This table presents the lattice parameter a, Young's modulus and lattice parameter b of 9 crystals of space group Cmm2 that contain oxygen. The values were computed with PET-OMat-S using UPET 0.3.1. Unlike the other columns, the mean atomic mass is determined by the formula alone and was not calculated.

```
crystal,a (Å),Young's modulus (GPa),mean atomic mass (u),b (Å)
Ti2NbVO8,6.590,156.58,30.6,6.7114
Zr2NbVO8,6.795,201.95,37.9,6.8711
Hf2NbVO8,6.773,218.98,52.4,6.8384
HfTaNbVO8,6.816,222.12,52.6,6.8391
NbIrRu2O8,6.521,235.40,51.3,6.6453
Hf2NbFeO8,6.763,235.47,52.8,6.8539
TaIr2RuO8,6.507,243.89,66.2,6.6135
W2SiGeO8,6.404,282.96,49.7,6.4346
Hf2SiGeO8,6.485,304.84,48.8,6.5303
```

Among the crystals in the table, Hf2SiGeO8 has the highest Young's modulus, at 304.84 GPa, while Ti2NbVO8 has the lowest, at 156.58 GPa. A larger lattice parameter a is usually accompanied by a lower Young's modulus in this table. An exception is HfTaNbVO8 compared with Ti2NbVO8. Its lattice parameter a is larger: 6.816 Å versus 6.590 Å. Its Young's modulus is higher: 222.12 GPa versus 156.58 GPa. The 6 crystals that contain niobium have a mean Young's modulus of 211.75 GPa, compared with 277.23 GPa for the others. The sequence Ti2NbVO8 156.58 GPa, Zr2NbVO8 201.95 GPa, Hf2NbVO8 218.98 GPa shows the Young's modulus growing with each step down the group.